**Computed formation energy, net spin moment per atom and volume per atom for a set of crystals of space group Pmn2_1**

This table gathers calculated values of the formation energy, net spin moment per atom and volume per atom for 11 crystals of space group Pmn2_1. All of them come from PBE calculations run in VASP 6.6.1.

```
crystal,formation energy (eV/atom),net moment per atom (μB),volume per atom (Å³)
Rb7CrP4,-0.22,0.08,35.3
Mn2Ir2SiSn,-0.23,1.25,15.8
MnCdTe2,-0.27,1.25,34.1
Na7CrP4,-0.34,0.08,21.7
Rb7VAs3P,-0.35,0.00,36.5
YFe4Si2,-0.47,0.00,13.5
Ca2Fe7AsP3,-0.49,0.59,14.4
LuCo4As2,-0.49,0.00,13.6
Ca2Co7P4,-0.69,0.08,13.1
HfMn4P2,-0.71,0.00,12.2
CuSO4,-1.01,0.15,13.2
```

The two properties tend to move together: where the volume per atom is larger, the formation energy is usually higher too. Not every pair fits the tendency. The volume per atom of Rb7VAs3P (36.5 Å³) is larger than that of Mn2Ir2SiSn (15.8 Å³), but the formation energy of Rb7VAs3P, −0.35 eV/atom, is lower than the −0.23 eV/atom found for Mn2Ir2SiSn. Among all entries, Rb7CrP4 shows the highest formation energy and CuSO4 the lowest formation energy, with values of −0.22 eV/atom and −1.01 eV/atom respectively. Because PBE usually gives slightly larger volumes than measured, the densities obtained with it are slightly too low.